The table lists the density and mean nearest-neighbour distance of 17 crystals that contain indium. All values were calculated with PBEsol in VASP 6.6.1.

<table>
<tr><th>crystal</th><th>structure</th><th>density (g/cm³)</th><th>mean nearest-neighbour distance (Å)</th></tr>
<tr><td>InCuSi2O6</td><td>R3</td><td>5.60</td><td>1.834</td></tr>
<tr><td>In2BN3</td><td>P3m1</td><td>6.38</td><td>1.852</td></tr>
<tr><td>Sc2Al2GaInN6</td><td>C2</td><td>5.57</td><td>2.089</td></tr>
<tr><td>In3Ag5O4</td><td>Pm</td><td>7.57</td><td>2.114</td></tr>
<tr><td>In3Au5O4</td><td>C2/m</td><td>10.12</td><td>2.120</td></tr>
<tr><td>InSnIO3</td><td>Pmmm</td><td>6.65</td><td>2.169</td></tr>
<tr><td>Ga2In2BiP3</td><td>Cm</td><td>5.52</td><td>2.458</td></tr>
<tr><td>Al2GaIn5Sb2P6</td><td>Pm</td><td>4.60</td><td>2.495</td></tr>
<tr><td>AlGaIn2As4</td><td>Cm</td><td>5.11</td><td>2.499</td></tr>
<tr><td>AlGa2In3As6</td><td>P-4m2</td><td>5.24</td><td>2.512</td></tr>
<tr><td>AlIn3Sb2P2</td><td>C2</td><td>4.95</td><td>2.560</td></tr>
<tr><td>InAgSe2</td><td>Pmn2_1</td><td>5.73</td><td>2.563</td></tr>
<tr><td>In3Ni2Au2Sn3</td><td>P3m1</td><td>9.82</td><td>2.630</td></tr>
<tr><td>CsInCl4</td><td>R-3m</td><td>3.65</td><td>2.735</td></tr>
<tr><td>RbInBr4</td><td>P2_1/c</td><td>4.21</td><td>2.755</td></tr>
<tr><td>In4SiPb</td><td>R3m</td><td>7.21</td><td>2.921</td></tr>
<tr><td>Sr2InTlCd4</td><td>R-3m</td><td>7.61</td><td>3.202</td></tr>
</table>

The mean nearest-neighbour distance ranges from 1.834 Å for InCuSi2O6 to 3.202 Å for Sr2InTlCd4. No clear trend connects the mean nearest-neighbour distance with the density in this set. Sc2Al2GaInN6 and In3Au5O4 have nearly the same mean nearest-neighbour distance, 2.089 Å and 2.120 Å. Their densities differ clearly: 5.57 g/cm³ and 10.12 g/cm³.

These calculations do not show whether all of these crystals can be made. Some exist only on paper.